### Calculated volume per atom and band gap of crystals of three elements

The table that follows reports the volume per atom and band gap of 7 crystals of three elements, each calculated with PBEsol+D3 in SIESTA.

```
crystal,structure,volume per atom (Å³),band gap (eV)
MgAl2O4,spinel,9.53,5.19
Lu2SO2,Ima2,15.93,2.21
RbPb2I5,I4/mcm,37.36,1.79
BiSCl,Pnma,23.93,1.53
ZnGeBr6,R3,26.59,1.19
LiZnN,half-Heusler,9.37,0.81
LiAgS,P4_2/mmc,17.07,0.39
```

The values of the band gap span from 0.39 eV, found for LiAgS, to 5.19 eV, found for MgAl2O4. The volume per atom does not follow the band gap in any evident way across this set.